## Formation energy, lattice parameter a and density across crystals of the Cu3Au type

Here are 7 crystals of the Cu3Au type. We calculated their formation energy, lattice parameter a and density with optB88-vdW, using VASP. The mean atomic mass is just the formula, worked out. No calculation needed.

```
crystal  formation energy (eV/atom)  mean atomic mass (u)  a (Å)  density (g/cm³)
In3Rh                         0.087                111.84   4.36             8.98
YSn3                         −0.447                111.26   4.72             7.01
YIn3                         −0.439                108.34   4.64             7.19
YGa3                         −0.540                 74.52   4.28             6.33
Al3Rh                        −0.481                 45.96   3.87             5.26
YAl3                         −0.468                 42.46   4.27             3.63
Al3Co                        −0.225                 34.97   3.79             4.27
```

Put the lattice parameter a next to the mean atomic mass. Mostly, when one goes up, so does the other. But look at YSn3 and In3Rh. YSn3 has the larger lattice parameter a, 4.72 Å against 4.36 Å. Yet its mean atomic mass is lower: 111.26 u against 111.84 u. Compare YGa3 and YAl3. The lattice parameter a is almost the same, 4.28 Å and 4.27 Å. The mean atomic mass isn't: 74.52 u against 42.46 u. Mean lattice parameter a: 3.98 Å for the 3 crystals that contain aluminium, 4.50 Å for the others.